Using VASP 6.6.1 with PBEsol, the c-axis products of resistivity and mean free path were calculated for 8 crystals of space group R-3m, and the table below presents them side by side. The mean atomic mass requires no calculation of the crystal at all, since it follows from the formula.

| crystal | c-axis product of resistivity and mean free path (×10⁻¹⁶ Ω m²) | mean atomic mass (u) |
|---|---|---|
| CaGa2 | 23.021 | 59.84 |
| MoB2 | 6.622 | 39.19 |
| Al3Ni | 11.661 | 34.91 |
| Pd | 7.433 | 106.42 |
| NaTiSe2 | 157.400 | 57.20 |
| ScZrN2 | 10.241 | 41.05 |
| ScTiN2 | 9.320 | 30.21 |
| ScHfN2 | 9.934 | 62.87 |

The mean atomic mass does not appear to follow the c-axis product of resistivity and mean free path in any clear way for these crystals. The sequence ScTiN2 9.320 ×10⁻¹⁶ Ω m², ScZrN2 10.241 ×10⁻¹⁶ Ω m², ScHfN2 9.934 ×10⁻¹⁶ Ω m² replaces a single element by the next one down its group, but the c-axis product of resistivity and mean free path does not change in one direction all the way.